Crystals that contain titanium, computed volume per atom and density

This table holds volume per atom and density for 13 crystals that contain titanium, all calculated in CP2K at the LDA level.

| crystal | volume per atom (Å³) | density (g/cm³) |
|---|---|---|
| TiAlBi2O6 (Fm-3m) | 11.16 | 8.757 |
| Ti2Ni2SiGe (P2_1/m) | 12.71 | 6.832 |
| TiMoTeSe3 (P2_1/m) | 21.00 | 6.699 |
| Ti3Ag (Cu3Au type) | 15.95 | 6.546 |
| La2MgTiO6 (P2_1/c) | 11.84 | 6.257 |
| Ti2AsC (R-3m) | 12.75 | 5.946 |
| Ti3SnSe8 (P-3m1) | 21.62 | 5.723 |
| TiSi2 (Immm) | 13.55 | 4.250 |
| Ti2S3O (Amm2) | 15.73 | 3.659 |
| TiAl2 (P-3m1) | 15.73 | 3.584 |
| TiS2 (Fd-3m) | 17.81 | 3.481 |
| Ti3SiO8 (P-4m2) | 21.77 | 1.905 |
| TiO2 (C222_1) | 23.59 | 1.874 |

In most pairs of crystals, the one with the higher density has the smaller volume per atom. TiMoTeSe3 and TiSi2 go against this tendency. TiMoTeSe3 has the higher density (6.699 g/cm³ against 4.250 g/cm³), yet its volume per atom is larger: 21.00 Å³ against 13.55 Å³. TiMoTeSe3 is denser than TiSi2 although it has the larger volume per atom. The reason is atomic mass: its atoms average 84.7 u, against 34.7 u for TiSi2. Density is mean atomic mass over volume per atom, so the heavier atoms decide it. At the top of the volume per atom range is TiO2 with 23.59 Å³. At the bottom is TiAlBi2O6 with 11.16 Å³. With density of 6.832 g/cm³ and 6.699 g/cm³, Ti2Ni2SiGe and TiMoTeSe3 are near twins in that respect. In volume per atom they differ: 12.71 Å³ and 21.00 Å³. Whether all of these crystals can be made is not settled by calculations of this kind. Some are known only on paper.